# Results for films that contain niobium: work function and density of states near the Fermi level

The table lists 11 films that contain niobium with their work function and density of states near the Fermi level. All values were calculated with r2SCAN+rVV10 in VASP 6.6.1. The crystal structures were relaxed beforehand with another method, PBE.

| crystal | crystal structure | film | work function (eV) | DOS within 0.2 eV of the Fermi level (states/eV per atom) |
|---|---|---|---|---|
| Ta2NbSi6(001) | C222 | 13.2 Å | 4.257 | 0.634 |
| Nb5Fe2(001) | – | 12 Å, Fe at the surface | 4.337 | 1.028 |
| NbGe2(0001) | P6_222 | 6.8 Å | 4.335 | 0.722 |
| ZrNbN2(11-20) | P-6m2 | 7.7 Å | 4.031 | 0.559 |
| NbMoAs4(100) | C2/m | 16.8 Å | 4.845 | 0.447 |
| Ta2NbSiC2(110) | I4mm | 8.7 Å | 4.375 | 0.335 |
| TaNb2N3(10-10) | P-62m | 13.4 Å | 4.082 | 0.293 |
| Nb2CN(100) | C2/m | 20.0 Å | 3.486 | 0.359 |
| TiTaNbC3(110) | I4mm | 4.4 Å | 3.436 | 0.378 |
| Nb3B2(100) | P4/mbm | 6.2 Å | 3.947 | 0.776 |
| TiNbC2(10-10) | R-3m | 4.5 Å | 4.275 | 0.635 |

The work function does not follow the density of states near the Fermi level in any clear way here. NbMoAs4(100) has the largest work function in the table, 4.845 eV. TiTaNbC3(110) has the smallest, 3.436 eV. The mean work function is 3.893 eV for the 4 crystals that contain carbon, and 4.262 eV for the others.